## Point defects in crystals that contain chlorine compared by gap between filled and empty levels and maximum atomic spin moment

Using Quantum ESPRESSO at the PBEsol level, we computed the gap between filled and empty levels and maximum atomic spin moment of 7 point defects in crystals that contain chlorine. The table collects these results.

\begin{tabular}{lrrrr}
\hline
crystal & crystal structure & defect & gap between filled and empty levels (eV) & max. spin moment of an atom (μB) \\
\hline
Li4NCl & C2/m & Pb-doped, −1.5\% biaxial strain in the (10-10) plane, cell of 24 atoms & 0.2 & 0.06 \\
Na2MnCl4 & Pbam & Na vacancy, cell of 27 atoms & 0.0 & 4.08 \\
Na4BrCl3 & Pm-3m & Te-doped, cell of 32 atoms & 0.0 & 0.47 \\
CaH2CClO3 & C2/m & Li interstitial, cell of 33 atoms & 0.2 & 0.09 \\
RbNiCl3 & P6\_3/mmc & Cu-doped, cell of 30 atoms & 0.1 & 1.42 \\
Sr2H2BrCl & P4mm & Se-doped, cell of 24 atoms & 0.0 & 0.40 \\
ZnCl2 & I-42d & Au-doped, cell of 30 atoms & 0.3 & 0.39 \\
\hline
\end{tabular}

No crystal in the table exceeds the Na vacancy in Na2MnCl4 in maximum atomic spin moment (4.08 μB), and none falls below Pb-doped Li4NCl (0.06 μB). Compare the gap between filled and empty levels with the maximum atomic spin moment: where the first is larger, the second is usually smaller. A counterexample is found in Cu-doped RbNiCl3 and Se-doped Sr2H2BrCl: 0.1 eV against 0.0 eV in gap between filled and empty levels, so Cu-doped RbNiCl3 has the larger gap between filled and empty levels, but 1.42 μB against 0.40 μB in maximum atomic spin moment, so its maximum atomic spin moment is larger.